Volume per atom and density of crystals that contain silicon

We calculate the volume per atom and density of 9 crystals that contain silicon with rigid-ion Morse, using LAMMPS 22 Jul 2025, and collect the results in the table below. The formula gives the mean atomic mass, so no calculation enters it.

| crystal | structure | mean atomic mass (u) | volume per atom (Å³) | density (g/cm³) |
|---|---|---|---|---|
| TiSi3O8 | P3m1 | 22 | 18.48 | 1.9 |
| TiSi3O8 | C2/m | 22 | 8.85 | 4.1 |
| TiSiO4 | R-3m | 23 | 20.00 | 1.9 |
| ZrTiSi2O8 | P-4m2 | 27 | 22.11 | 2.0 |
| Ni2SiO4 | spinel | 30 | 9.47 | 5.2 |
| ZrSiO4 | Pmc2_1 | 31 | 17.52 | 2.9 |
| SnSiO4 | C2/c | 35 | 18.40 | 3.2 |
| Zr3SiO8 | Pmmm | 36 | 10.40 | 5.7 |
| TiSiSn2O8 | Pm | 37 | 10.65 | 5.7 |

At the top of the range for volume per atom stands ZrTiSi2O8 with 22.11 Å³. At the bottom stands TiSi3O8 (C2/m) with 8.85 Å³. Most crystals that have a larger volume per atom show a lower density. Compare TiSiSn2O8 with TiSi3O8 (C2/m): TiSiSn2O8 has the larger volume per atom, 10.65 Å³ against 8.85 Å³, while its density of 5.7 g/cm³ is higher than the 4.1 g/cm³ of TiSi3O8 (C2/m). With a mean atomic mass of 37 u against 22 u, TiSiSn2O8 packs more mass into each atom's volume than TiSi3O8 (C2/m) does. That is why it is denser even with the larger volume per atom.